### Table of crystals of space group I4/mmm with computed transverse speed of sound, elastic constant C12, Poisson's ratio and maximum zone-centre phonon frequency without LO shift

Here we have 14 crystals of space group I4/mmm. Their transverse speed of sound, elastic constant C12, Poisson's ratio and maximum zone-centre phonon frequency without LO shift were computed with PBEsol, using the unnamed plane-wave code.

```
crystal      transverse speed of sound (km/s)  C12 (GPa)  Poisson's ratio  max. phonon at Γ, no LO shift (cm⁻¹)
SnPb4Se5                                 1.95      57.13            0.263                                143.78
Ta8W                                     2.14     170.32            0.338                                158.39
ThGeTe                                   2.30      55.09            0.261                                188.90
AlCu8                                    2.57      78.83            0.343                                304.47
Sc2Ga4FeGe2                              2.74      47.54            0.295                                314.08
V7Ir                                     3.04     197.84            0.341                                317.51
V7Ni                                     3.15     173.34            0.351                                312.80
W3Ge4                                    3.37     159.15            0.207                                265.26
Hf4TiN5                                  3.76     229.27            0.241                                642.79
W3Si4                                    4.05     163.78            0.193                                438.75
Y3InN4                                   4.13      89.06            0.230                                464.00
Nb4CN2                                   4.41     109.54            0.265                                700.19
TiAl3                                    5.18      89.21            0.176                                350.21
Ti3MoC4                                  5.99     127.46            0.206                                659.69
```

The maximum zone-centre phonon frequency without LO shift and the transverse speed of sound move in the same direction for most of these crystals, with a higher maximum zone-centre phonon frequency without LO shift generally meaning a higher transverse speed of sound. The tendency does not hold for Sc2Ga4FeGe2 and W3Ge4. The maximum zone-centre phonon frequency without LO shift is 314.08 cm⁻¹ for Sc2Ga4FeGe2 and 265.26 cm⁻¹ for W3Ge4, while the transverse speed of sound is 2.74 km/s and 3.37 km/s respectively, so the transverse speed of sound of Sc2Ga4FeGe2 is lower.